Mean nearest-neighbour distance, density of states near the Fermi level and work function across a set of films with (10-10) faces

Calculated values of mean nearest-neighbour distance, density of states near the Fermi level and work function for 12 films with (10-10) faces are collected in the table. The calculations used PBE in the unnamed plane-wave code.

| crystal | crystal structure | film | mean nearest-neighbour distance (Å) | DOS within 0.2 eV of the Fermi level (states/eV per atom) | work function (eV) |
|---|---|---|---|---|---|
| Pd(10-10) | – | 14 Å, Pd at the surface | 2.73 | 2.13 | 5.20 |
| Ti2O(10-10) | CdI2 type | 12.9 Å | 2.09 | 1.05 | 3.62 |
| Al5W(10-10) | P6_322 | 4.3 Å | 2.64 | 0.70 | 4.49 |
| ZrTi2C3(10-10) | P-3m1 | 8.2 Å | 2.08 | 0.63 | 4.00 |
| MoN(10-10) | P6_3/mmc | 7.4 Å | 2.12 | 0.62 | 4.71 |
| NbReSi(10-10) | P-62m | 11.9 Å | 2.52 | 0.52 | 4.47 |
| Ti3CN2(10-10) | P-3m1 | 5.2 Å | 1.93 | 0.50 | 3.80 |
| MgAl(10-10) | R-3m | 8.8 Å | 2.87 | 0.44 | 3.76 |
| NaHg2(10-10) | P6/mmm | 13.4 Å | 3.14 | 0.38 | 3.79 |
| ZrTa2N3(10-10) | P-62m | 18.3 Å | 2.11 | 0.35 | 4.75 |
| CaAg4Bi2(10-10) | R-3m | 7.0 Å | 2.87 | 0.27 | 3.90 |
| PdPtSi(10-10) | P-62m | 16.8 Å | 2.44 | 0.25 | 4.81 |

The density of states near the Fermi level is highest for Pd(10-10) (2.13 states/eV per atom) and lowest for PdPtSi(10-10) (0.25 states/eV per atom). Here, knowing the mean nearest-neighbour distance of a crystal says little about its density of states near the Fermi level.